**Surface energy and ionisation energy across films with (001) faces that contain oxygen, computed values**

This report covers 8 films with (001) faces that contain oxygen. Their surface energy and ionisation energy were obtained from PBE calculations carried out with GPAW.

| crystal | crystal structure | film | surface energy (J/m²) | ionisation energy (eV) |
|---|---|---|---|---|
| SiGeO4(001) | P2_1 | 14.3 Å | 1.46 | 8.072 |
| ZrGeO4(001) | I4_1/a | 10.7 Å | 0.85 | 7.498 |
| TiO2(001) | P4_2/mnm | 5.9 Å | 0.88 | 6.884 |
| ZnSn2O5(001) | Cmcm | 10.4 Å | 1.48 | 6.580 |
| MgGeO3(001) | C2/c | 7.7 Å | 1.25 | 6.432 |
| MgZnO2(001) | I4_1/amd | 4.3 Å | 0.71 | 4.637 |
| Ba2HfO4(001) | I4/mmm | 6.8 Å | 0.50 | 3.617 |
| KNa2AuO2(001) | Pnnm | 7.9 Å | 0.56 | 2.987 |

Crystals with a higher ionisation energy tend to have a higher surface energy as well, though this is not a strict rule. Compare ZrGeO4(001) with ZnSn2O5(001). Although ZrGeO4(001) has a higher ionisation energy (7.498 eV versus 6.580 eV), its surface energy is lower (0.85 J/m² versus 1.48 J/m²).